# Surface energy, ionisation energy and electron affinity across films that contain silicon

The table below lists surface energy, ionisation energy and electron affinity for 17 films that contain silicon, all calculated with r2SCAN in GPAW.

| crystal | crystal structure | film | surface energy (J/m²) | ionisation energy (eV) | electron affinity (eV) |
|---|---|---|---|---|---|
| Ca2Si(111) | antifluorite | 8.3 Å | 0.547 | 2.9 | 1.84 |
| Mg2Si(111) | antifluorite | 7.3 Å | 0.675 | 3.5 | 2.45 |
| Si3Ge4C(11-20) | P3m1 | 9.4 Å | 0.688 | 4.7 | 4.64 |
| SiGe2C(11-20) | P3m1 | 8.8 Å | 0.725 | 4.7 | 4.65 |
| Si3Ge2C(11-20) | P3m1 | 7.3 Å | 0.771 | 4.8 | 4.81 |
| BeSiAs2(110) | I-42d | 7.5 Å | 0.990 | 5.5 | 4.73 |
| SiGeO4(110) | C222_1 | 10.0 Å | 1.206 | 8.4 | 3.90 |
| Si2Ge2SnC(11-20) | P3m1 | 7.6 Å | 1.229 | 4.8 | 4.68 |
| TiSiO4(010) | Cmmm | 15.7 Å | 1.254 | 7.8 | 6.51 |
| Si2GeSnC2(010) | Cm | 6.9 Å | 1.341 | 4.9 | 4.53 |
| IrSi(001) | P2_13 | 4.7 Å | 1.367 | 4.8 | 4.73 |
| HfSiC2(11-20) | P3m1 | 10.1 Å | 1.402 | 3.8 | 2.30 |
| SnSiO4(100) | Pmn2_1 | 8.9 Å | 1.444 | 6.6 | 5.58 |
| V2SiS2N2(11-20) | P-6m2 | 6.0 Å | 1.491 | 5.7 | 5.55 |
| ZrSiC2(11-20) | R3m | 4.9 Å | 1.715 | 3.6 | 3.55 |
| TiSiC2(11-20) | P3m1 | 6.5 Å | 2.045 | 4.3 | 3.26 |
| TiSi3C4(11-20) | P3m1 | 6.3 Å | 2.365 | 5.0 | 3.69 |

Of all crystals in the table, TiSiO4(010) has the largest electron affinity (6.51 eV) and Ca2Si(111) the smallest electron affinity (1.84 eV). There is a general tendency for a larger electron affinity to come with a higher ionisation energy. Not every pair follows it. For Si3Ge2C(11-20) the electron affinity is 4.81 eV and for SiGeO4(110) it is 3.90 eV, but the ionisation energy of Si3Ge2C(11-20) (4.8 eV) is lower than that of SiGeO4(110) (8.4 eV). Splitting the table: the 3 crystals that contain oxygen average 5.33 eV in electron affinity, the rest 3.96 eV.